**Density and minimum optical phonon frequency computed for crystals that contain tantalum**

The table listed the density and minimum optical phonon frequency of 9 crystals that contain tantalum, calculated with MACE-MPA-0 in MACE 0.3.16. The mean atomic mass was not a calculated result. It followed directly from the chemical formula.

```
crystal            density (g/cm³)  mean atomic mass (u)  min. optical phonon at Γ (cm⁻¹)
TaNb3Sb4 (Pmm2)              9.132                   118                               59
Ta3W2N5 (Amm2)              15.621                    98                               66
HfTa2C3 (I4/mmm)            13.791                    96                              126
HfTaC2 (P2/m)               13.540                    96                              102
TaNbCo6 (P4/mmm)            10.693                    78                              121
La2TaN3O (Immm)              8.198                    74                              -93
TaNi2Si2 (I4/mmm)            9.242                    71                               72
TaVN2 (Amm2)                10.891                    65                               92
KYTaAlO6 (P4mm)              5.951                    43                              -50
```

Ta3W2N5 showed the highest density in the table (15.621 g/cm³), while the lowest density, 5.951 g/cm³, was found for KYTaAlO6. A higher minimum optical phonon frequency mostly went together with a higher density. Not every crystal followed this tendency. TaNbCo6, with a minimum optical phonon frequency of 121 cm⁻¹, had a higher minimum optical phonon frequency than Ta3W2N5 (66 cm⁻¹), yet its density of 10.693 g/cm³ was lower than the 15.621 g/cm³ of Ta3W2N5.

Where the table gave a negative phonon frequency, that frequency was imaginary, and the structure was therefore not stable in this form.